## Computed surface energy and mean nearest-neighbour distance, films with (100) faces

This table collects surface energy and mean nearest-neighbour distance for 11 films with (100) faces, all obtained from MEAM calculations in LAMMPS.

<table>
<tr><th>crystal</th><th>crystal structure</th><th>film</th><th>surface energy (J/m²)</th><th>mean nearest-neighbour distance (Å)</th></tr>
<tr><td>Al2CoNi(100)</td><td>Pmma</td><td>8.1 Å</td><td>1.6</td><td>2.4468</td></tr>
<tr><td>MnFe6(100)</td><td>C2/m</td><td>13.3 Å</td><td>2.5</td><td>2.4663</td></tr>
<tr><td>CoCu(100)</td><td>C2/m</td><td>16.5 Å</td><td>1.4</td><td>2.4890</td></tr>
<tr><td>Ni3Pd(100)</td><td>Pmmn</td><td>4.1 Å</td><td>1.5</td><td>2.4971</td></tr>
<tr><td>Ni3Pd2(100)</td><td>C2/m</td><td>3.7 Å</td><td>1.7</td><td>2.5332</td></tr>
<tr><td>CoPd(100)</td><td>C2/m</td><td>17.4 Å</td><td>1.8</td><td>2.5679</td></tr>
<tr><td>NiPt(100)</td><td>C2/m</td><td>13.1 Å</td><td>1.7</td><td>2.5789</td></tr>
<tr><td>Li2Mg(100)</td><td>Cmcm</td><td>7.3 Å</td><td>0.5</td><td>2.7785</td></tr>
<tr><td>Li4Mg(100)</td><td>C2/m</td><td>6.8 Å</td><td>0.4</td><td>2.7811</td></tr>
<tr><td>ZrAg(100)</td><td>P4/nmm</td><td>6.9 Å</td><td>2.0</td><td>2.8229</td></tr>
<tr><td>TiAl3(100)</td><td>I4/mmm</td><td>7.8 Å</td><td>1.5</td><td>2.8257</td></tr>
</table>

The data give no clear link between the surface energy and the mean nearest-neighbour distance. MnFe6(100) has the highest surface energy in the table, 2.5 J/m², and Li4Mg(100) the lowest, 0.4 J/m².